## A table of crystals that contain oxygen with their minimum direct gaps

For 7 crystals that contain oxygen, the table gives the minimum direct gaps. These are calculated values, obtained with HSEsol in VASP 6.6.1. Before these calculations, the structures were relaxed with a different method, PBEsol. The mean atomic mass column is read off the formula of each crystal and was not calculated.

| crystal | structure | mean atomic mass (u) | minimum direct gap (eV) |
|---|---|---|---|
| Sb6C5O5 | Cm | 54.4 | 0.624 |
| Ba2AuClO2 | R-3m | 89.8 | 3.465 |
| CeO2 | fluorite | 57.4 | 3.752 |
| Ba2YTaO6 | P4/mmm | 64.1 | 4.020 |
| Ba2ScNbO6 | Fm-3m | 50.9 | 4.216 |
| Cr2O3 | R-3c | 30.4 | 4.450 |
| Mg2ZrTiO6 | Pmm2 | 28.4 | 4.548 |

The minimum direct gap is largest for Mg2ZrTiO6, at 4.548 eV, and smallest for Sb6C5O5, at 0.624 eV. In most of the table, the minimum direct gap falls as the mean atomic mass rises, so that a higher mean atomic mass tends to come with a smaller minimum direct gap. One exception: Ba2YTaO6 has a higher mean atomic mass than Sb6C5O5 (64.1 u against 54.4 u), while its minimum direct gap is larger (4.020 eV against 0.624 eV).